For 16 crystals that contain magnesium, the table gives the minimum direct gaps as calculated with HSE06 in VASP 6.6.1. A relaxation with PBEsol provides the crystal structures for these calculations. The column for mean atomic mass comes from the formula alone.

| crystal | structure | minimum direct gap (eV) | mean atomic mass (u) |
|---|---|---|---|
| Mg2ZrTiO6 | P4mm | 4.655 | 28.4 |
| BaLi2MgAsPO8 | P3 | 6.342 | 29.2 |
| SrMg2O3 | Immm | 4.982 | 30.7 |
| MgCl2 | Pnnm | 6.409 | 31.7 |
| NaMgAs | P4/nmm | 1.784 | 40.7 |
| Mg2Zn3Cd3O8 | Pm | 2.078 | 44.4 |
| Mg3As2 | P-3m1 | 1.709 | 44.6 |
| Mg5Cd3S8 | P222 | 3.527 | 44.7 |
| Mg5Cd3S8 | Cmm2 | 3.451 | 44.7 |
| Mg5Cd3S8 | P-42m | 3.523 | 44.7 |
| MgZnAsCl | P3m1 | 0.348 | 50.0 |
| MgSe | rock salt | 3.617 | 51.6 |
| Mg5ZnBiAsP2 | Amm2 | 0.948 | 53.3 |
| MgGeAs2 | I-42d | 1.504 | 61.7 |
| MgZnHgS3 | P3m1 | 1.986 | 64.4 |
| MgCdTeS | R3m | 1.583 | 74.1 |

Crystals with a larger minimum direct gap mostly have a lower mean atomic mass. One departure is seen for MgSe, whose minimum direct gap of 3.617 eV is larger than the 1.784 eV of NaMgAs, while its mean atomic mass of 51.6 u is higher than the 40.7 u of NaMgAs. On average, the minimum direct gap comes to 1.340 eV for the 4 crystals that contain zinc and to 3.591 eV for the rest. The minimum direct gap ranges from 0.348 eV for MgZnAsCl to 6.409 eV for MgCl2.